We take 6 films with (11-20) faces that contain copper and compare their maximum atomic spin moment and density of states near the Fermi level, calculated with PBE using GPAW 26.7.0. The crystal structures were relaxed beforehand with PBEsol, a different method from the one used here.

```
crystal          crystal structure                    film  max. spin moment of an atom (μB)  DOS within 0.2 eV of the Fermi level (states/eV per atom)
Al2CoCu3(11-20)               R-3m                   3.9 Å                             1.226                                                      0.815
CoCu2(11-20)             CdI2 type                   3.7 Å                             1.884                                                      0.822
CoCu(11-20)                   R-3m                   6.1 Å                             1.790                                                      0.908
Co2Cu3Ru(11-20)                  –  7 Å, Ru at the surface                             1.708                                                      0.998
Co3CuPd2(11-20)                  –  8 Å, Cu at the surface                             1.900                                                      1.026
CoCuPt(11-20)                 P3m1                   6.6 Å                             1.922                                                      1.038
```

Sort by density of states near the Fermi level and the maximum atomic spin moment mostly climbs along, though a few crystals step out of line. Take Co2Cu3Ru(11-20) and CoCu2(11-20): the density of states near the Fermi level is higher for Co2Cu3Ru(11-20) (0.998 states/eV per atom against 0.822 states/eV per atom), but the maximum atomic spin moment is smaller (1.708 μB against 1.884 μB).